## Results table: minimum optical phonon frequency and density of states near the Fermi level of crystals that contain sodium

Calculated with PBEsol in VASP, the minimum optical phonon frequency and density of states near the Fermi level of 10 crystals that contain sodium are collected in the table below.

| crystal | min. optical phonon at Γ (cm⁻¹) | DOS within 0.2 eV of the Fermi level (states/eV per atom) |
|---|---|---|
| NaLi2Pb (Heusler) | 132.80 | 0.42 |
| Na3In (Fm-3m) | 85.88 | 0.57 |
| NaCd3 (Cu3Au type) | 71.00 | 0.35 |
| NaSn2 (I4/mmm) | 101.97 | 0.47 |
| NaIn2 (I4/mmm) | 61.18 | 0.32 |
| NaIrSi3 (I4mm) | 145.73 | 0.36 |
| Na2Mg3P2S (P4/mmm) | 90.70 | 0.19 |
| Na2Zn (I4/mcm) | 63.57 | 0.38 |
| NaPbSb (P4/nmm) | 29.31 | 0.20 |
| Na2ZnGe (F-43m) | 117.50 | 0.07 |

At the top of the minimum optical phonon frequency range sits NaIrSi3 with 145.73 cm⁻¹. At the bottom is NaPbSb with 29.31 cm⁻¹. Density of states near the Fermi level and minimum optical phonon frequency do not appear to be related in any clear way here.